The table lists the formation energy, lattice parameter b and bulk modulus of 12 crystals of space group Immm that contain selenium, as calculated with PET-OMAD-S in UPET 0.3.1.

```
crystal     formation energy (eV/atom)  b (Å)  bulk modulus (GPa)
GaIn3Te3Se                       −0.29  6.076                48.7
CdPb2TeSe2                       −0.44  6.045                51.4
MgHg2Se3                         −0.45  5.551                64.3
Pb3SeS2                          −0.54  5.978                51.6
Pb5SeS4                          −0.54  5.949                52.5
MgZn2Se3                         −0.68  5.343                73.8
Rb6Te2Se                         −1.00  8.286                13.4
Rb6TeSe2                         −1.03  8.136                13.8
Mg5Se4S                          −1.30  5.398                64.6
LaY2Se3                          −1.85  5.822                74.7
La2YSe3                          −1.86  5.923                68.5
Ba3Se2S                          −2.05  6.495                39.6
```

The bulk modulus ranges from 13.4 GPa for Rb6Te2Se to 74.7 GPa for LaY2Se3. Where the lattice parameter b is larger, the bulk modulus is usually lower. An exception is LaY2Se3: its lattice parameter b is larger than that of Mg5Se4S (5.822 Å against 5.398 Å), yet its bulk modulus is higher (74.7 GPa against 64.6 GPa). The tendency is likewise not followed by La2YSe3 when compared with MgHg2Se3. With 5.923 Å against 5.551 Å, the lattice parameter b of La2YSe3 is larger, while its bulk modulus of 68.5 GPa is higher than the bulk modulus of 64.3 GPa found for MgHg2Se3. The mean bulk modulus is 31.8 GPa for the 4 crystals that contain tellurium and 61.2 GPa for all others in the table.